The mean nearest-neighbour distance and surface energy of 9 films with (100) faces that contain oxygen were calculated with PBEsol, using Quantum ESPRESSO 7.5, and are given in the table.

```
crystal         crystal structure    film  mean nearest-neighbour distance (Å)  surface energy (J/m²)
RbAuO2(100)                  Cmcm   7.1 Å                                2.177                    0.2
GaInO3(100)                  C2/m  19.1 Å                                1.906                    0.5
TiNbO4(100)                  Imm2   7.8 Å                                1.840                    0.6
Li2CdSiO4(100)               C2/m   9.6 Å                                1.881                    0.6
ZrHfO4(100)                  Cmmm   6.8 Å                                1.989                    0.9
WO3(100)                   P4/ncc   5.3 Å                                1.758                    0.9
HfNbO4(100)               P-42_1m   7.2 Å                                1.943                    1.1
In2O3(100)                   Pbcn  11.9 Å                                2.110                    1.2
HfTiO4(100)                  C2/m  15.0 Å                                1.962                    1.3
```

Here surface energy says little about mean nearest-neighbour distance. Of all entries, HfTiO4(100) has the highest surface energy, 1.3 J/m², and RbAuO2(100) the lowest surface energy, 0.2 J/m².